## Calculated effective hole mass, minimum direct gap and effective electron mass for crystals of three elements

The values of effective hole mass, minimum direct gap and effective electron mass shown here for 11 crystals of three elements were obtained from calculations with PBE, run in Quantum ESPRESSO. All crystals were first relaxed with LDA, and the calculations were then performed on the relaxed structures.

| crystal | hole mass (mₑ) | minimum direct gap (eV) | electron mass (mₑ) |
|---|---|---|---|
| ZrHf3O8 (C2/m) | 2.01 | 4.0 | 0.8 |
| Li5AgCl6 (C2/m) | 1.73 | 3.8 | 0.6 |
| Sc2ZnO4 (spinel) | 0.97 | 3.2 | 0.5 |
| Al5GaN6 (P31m) | 0.70 | 3.9 | 0.3 |
| Ca4P2O (I4/mmm) | 0.54 | 1.4 | 0.3 |
| TiRuO3 (R3c) | 0.53 | 0.3 | 1.0 |
| ScAlN2 (R-3m) | 0.45 | 1.5 | 0.3 |
| InAlN2 (P3m1) | 0.44 | 1.0 | 0.2 |
| LiBeAs (P4/nmm) | 0.29 | 1.3 | 0.3 |
| Ga2AsP (P3m1) | 0.17 | 1.2 | 0.2 |
| Ga5As3P2 (I-4m2) | 0.15 | 1.2 | 0.1 |

In minimum direct gap, the table spans from TiRuO3, at 0.3 eV, up to ZrHf3O8, at 4.0 eV. In most pairs of crystals, the one with the larger effective hole mass also has the larger minimum direct gap. The comparison of TiRuO3 with LiBeAs runs against the tendency: the effective hole mass of TiRuO3 is larger (0.53 mₑ against 0.29 mₑ), whereas its minimum direct gap is smaller (0.3 eV against 1.3 eV).